# Crystals that contain cobalt: elastic constant C11, elastic constant C44 and density

Here you will find calculated values of the elastic constant C11, elastic constant C44 and density for 8 crystals that contain cobalt. The calculations were done with rev-vdW-DF2 in VASP 6.6.1. Please keep in mind that the mean atomic mass follows from the formula alone and did not come out of the calculations.

| crystal | structure | C11 (GPa) | C44 (GPa) | density (g/cm³) | mean atomic mass (u) |
|---|---|---|---|---|---|
| FeCoTe2 | P-4m2 | 100.96 | 17 | 7.201 | 92.5 |
| CoCl2 | CdI2 type | 61.97 | 7 | 3.619 | 43.3 |
| CoBr2 | CdI2 type | 54.78 | 7 | 5.106 | 72.9 |
| CoI2 | CdI2 type | 82.64 | 7 | 6.483 | 104.2 |
| CoCl2 | R-3m | 63.97 | 6 | 3.604 | 43.3 |
| AlCo | CsCl type | 290.21 | 144 | 6.257 | 43.0 |
| CoRu2Sn | Heusler | 259.66 | 91 | 10.873 | 94.9 |
| CoGe | P2_13 | 244.13 | 87 | 8.829 | 65.8 |

The elastic constant C44 and the elastic constant C11 tend to go together in this table: a higher elastic constant C44 usually comes with a higher elastic constant C11. Not every pair follows the trend. CoBr2, whose elastic constant C44 is higher than that of CoCl2 (R-3m) (7 GPa versus 6 GPa), has an elastic constant C11 of 54.78 GPa, which is lower than the 63.97 GPa found for CoCl2 (R-3m). The highest elastic constant C11 in the table belongs to AlCo, at 290.21 GPa. The lowest belongs to CoBr2, at 54.78 GPa.